The table below lists the minimum direct gap, surface energy and mean nearest-neighbour distance of 8 films that contain gallium, all of which were calculated with PBEsol in GPAW.

```
crystal          crystal structure    film  minimum direct gap (eV)  surface energy (J/m²)  mean nearest-neighbour distance (Å)
LiGaGe(11-20)               P6_3mc   4.2 Å                      0.2                  0.764                                 2.54
AlGa2As3(010)                   Cm   6.0 Å                      0.5                  0.805                                 2.46
Ga3SbAs2(100)                I-4m2  10.3 Å                      0.6                  0.627                                 2.49
GaAs(10-10)               wurtzite  13.9 Å                      0.8                  0.587                                 2.44
Ga2Se3(10-11)                 R-3c   8.0 Å                      1.0                 -0.004                                 2.48
AlGa3Sb4(11-20)               P3m1   4.3 Å                      1.3                  0.468                                 2.60
AlGa4As5(11-20)                R3m   4.0 Å                      1.8                  0.579                                 2.41
Ga3AlAs4(11-20)               P3m1   4.0 Å                      1.8                  0.563                                 2.41
```

The minimum direct gap and the surface energy appear to be inversely linked, since a larger minimum direct gap generally comes with a lower surface energy in this set. An example that breaks the trend is AlGa4As5(11-20), whose minimum direct gap of 1.8 eV is larger than the 1.0 eV of Ga2Se3(10-11), but whose surface energy of 0.579 J/m² is higher than the -0.004 J/m² of Ga2Se3(10-11).